Crystals that contain selenium and their elastic constant C13, shear modulus, elastic constant C12 and Debye temperature

This table covers elastic constant C13, shear modulus, elastic constant C12 and Debye temperature for 9 crystals that contain selenium. The numbers come from calculations. They were run in UPET with PET-OMat-S+D3(BJ).

```
crystal,C13 (GPa),shear modulus (GPa),C12 (GPa),elastic Debye temperature (K)
AlInSe3 (R3c),43.08,27.6,58,263.06
Zn4TeSe2S (P-42m),50.18,26.8,49,265.37
Cd4TeSe2S (P-42m),43.32,13.2,43,169.51
HgCdSe2 (R3m),33.98,13.7,39,155.66
Mg2SeS (P-4m2),47.39,16.0,33,280.02
ZnAl2Se4 (I-4),34.13,28.2,31,292.30
P2Se3 (R-3m),18.68,20.8,31,250.73
ZnHg2Se3 (I-4m2),46.34,16.6,29,169.74
MgZn2Te2Se (I-4m2),39.49,18.4,22,213.93
```

A higher shear modulus mostly goes with a higher Debye temperature. The link is not strict. Not every pair fits. P2Se3 has the higher shear modulus, 20.8 GPa compared with 16.0 GPa for Mg2SeS. Its Debye temperature, 250.73 K, is lower than the 280.02 K of Mg2SeS. ZnAl2Se4 has the highest Debye temperature in the table, at 292.30 K. HgCdSe2 has the lowest, at 155.66 K.